## Films that contain nickel and their calculated mean nearest-neighbour distance and surface energy

We consider 10 films that contain nickel. Their mean nearest-neighbour distance and surface energy, given in the table, are results of SevenNet-0 calculations carried out in SevenNet 0.13.0.

| crystal | crystal structure | film | mean nearest-neighbour distance (Å) | surface energy (J/m²) |
|---|---|---|---|---|
| NiB(001) | Cmcm | 10.4 Å | 1.905 | 1.891 |
| Co3NiB2(110) | Fmm2 | 7.2 Å | 2.041 | 2.093 |
| Fe2CoNi(010) | Cm | 3.8 Å | 2.302 | 2.450 |
| Ti2CoNi2Si4(11-20) | P3m1 | 3.8 Å | 2.302 | 1.455 |
| HfCoNiSi2(100) | I-4m2 | 3.7 Å | 2.359 | 1.999 |
| NiGe(100) | Pnma | 5.4 Å | 2.360 | 1.211 |
| Al2NiRu(110) | P4/mmm | 10.5 Å | 2.486 | 1.720 |
| Al3Ni(11-20) | R-3m | 8.4 Å | 2.488 | 1.091 |
| Ni2CuSn(010) | Ama2 | 9.2 Å | 2.498 | 0.970 |
| NiBi2(001) | C2/m | 5.5 Å | 2.663 | 0.258 |

The mean nearest-neighbour distance and the surface energy tend to move in opposite directions: where the mean nearest-neighbour distance is larger, the surface energy is mostly lower. The tendency does not hold in every case. Compare Fe2CoNi(010) and NiB(001): the former has the larger mean nearest-neighbour distance (2.302 Å against 1.905 Å), but its surface energy is higher (2.450 J/m² against 1.891 J/m²).